Crystals that contain tantalum and their elastic constant C44, bulk modulus and elastic constant C11

The elastic constant C44, bulk modulus and elastic constant C11 shown here for 9 crystals that contain tantalum were not measured but calculated, with MACE-MPA-0 as implemented in MACE. Unlike the other columns, the mean atomic mass was derived from the formula of each crystal rather than calculated.

| crystal | C44 (GPa) | mean atomic mass (u) | bulk modulus (GPa) | C11 (GPa) |
|---|---|---|---|---|
| TaCr2W2 (I4/mmm) | 70 | 130.52 | 290.7 | 477.1 |
| TaNbMn2Ru4 (R-3m) | 102 | 98.50 | 238.3 | 389.0 |
| Ta5V5N12 (P321) | 103 | 60.34 | 214.4 | 415.0 |
| Ta3NbRu4 (I4/mmm) | 45 | 130.00 | 211.5 | 303.0 |
| TaAlO4 (I-4m2) | 66 | 45.32 | 175.5 | 354.9 |
| Ta3Nb3Pb2 (R32) | 64 | 154.50 | 153.6 | 225.6 |
| ScTaGeO (P-6m2) | 50 | 78.63 | 151.9 | 232.3 |
| Ba2LuTaO6 (P4/mmm) | 70 | 72.66 | 138.3 | 283.0 |
| Na2Li2TaNb3O12 (R3) | 38 | 35.58 | 92.8 | 168.4 |

The elastic constant C44 ranged from 38 GPa for Na2Li2TaNb3O12 to 103 GPa for Ta5V5N12. The elastic constant C11 and the elastic constant C44 tended to rise together: where the elastic constant C11 was higher, the elastic constant C44 was usually higher as well. An exception to this tendency was Ta3NbRu4: its elastic constant C11 was higher than that of Ta3Nb3Pb2 (303.0 GPa against 225.6 GPa), yet its elastic constant C44 was lower (45 GPa against 64 GPa). Averaged over the 4 crystals that contain oxygen, the elastic constant C44 was 56 GPa, compared with 77 GPa for the remaining crystals.